# Crystals that contain strontium, calculated formation energy, band gap and effective electron mass

Calculated with r2SCAN in VASP: formation energy, band gap and effective electron mass for 10 crystals that contain strontium.

| crystal | structure | formation energy (eV/atom) | band gap (eV) | electron mass (mₑ) |
|---|---|---|---|---|
| Sr2AgAuO4 | C2/m | −1.731 | 1.64 | 1.31 |
| SrTi2PbO6 | P-6m2 | −2.756 | 2.09 | 0.92 |
| Sr2Zr3SnO9 | P4/mmm | −3.238 | 3.19 | 0.86 |
| Sr2SiCN4 | C2/m | −0.820 | 1.79 | 0.59 |
| Cs3SrPb2Cl9 | P-3m1 | −2.034 | 3.83 | 0.52 |
| Sr2HfSnO6 | P4/mcc | −3.136 | 4.34 | 0.45 |
| SrCa2S3 | P-3m1 | −2.451 | 2.81 | 0.42 |
| Sr2CaSe3 | P-3m1 | −2.349 | 2.59 | 0.39 |
| SrSnO3 | I4/mcm | −2.543 | 2.49 | 0.30 |
| NaSrIn3P4 | P-43m | −0.427 | 0.64 | 0.08 |

Band gap tends to be smaller where formation energy is higher. Compare Cs3SrPb2Cl9 and SrTi2PbO6. Cs3SrPb2Cl9 has a higher formation energy (−2.034 eV/atom vs −2.756 eV/atom), but its band gap is larger: 3.83 eV vs 2.09 eV.